# Calculated band gaps for crystals that contain selenium

Calculations with PBEsol+D3 in GPAW supplied the band gaps for the 10 crystals that contain selenium listed here. The atomic positions and cell shapes come from a prior relaxation at the r2SCAN+D3(BJ) level. The mean atomic mass is included for reference. It depends only on the formula and not on any calculation. Measured band gaps are usually larger than those obtained with PBEsol+D3.

| crystal | structure | mean atomic mass (u) | band gap (eV) |
|---|---|---|---|
| Sn3TeSe8 | R-3m | 92.96 | 0.0 |
| Zn2SiGeSe6 | R3 | 70.53 | 0.2 |
| BiSbTe2Se | Cm | 132.98 | 0.2 |
| Bi2Sb2Te5Se | R3m | 137.85 | 0.3 |
| GeSn2Se6 | C2/m | 87.10 | 0.3 |
| GaIn5Te3Se3 | Cm | 105.29 | 0.3 |
| As2Se3 | C2/m | 77.35 | 0.5 |
| Ga8Se5S3 | P3m1 | 65.55 | 1.1 |
| H8SeC9 | P2_1/c | 10.84 | 2.5 |
| BeSe | P-3m1 | 43.99 | 4.0 |

Crystals with a larger band gap tend, on the whole, to have a lower mean atomic mass. The trend fails for Bi2Sb2Te5Se against Sn3TeSe8: Bi2Sb2Te5Se leads in band gap (0.3 eV against 0.0 eV), but its mean atomic mass is higher (137.85 u against 92.96 u).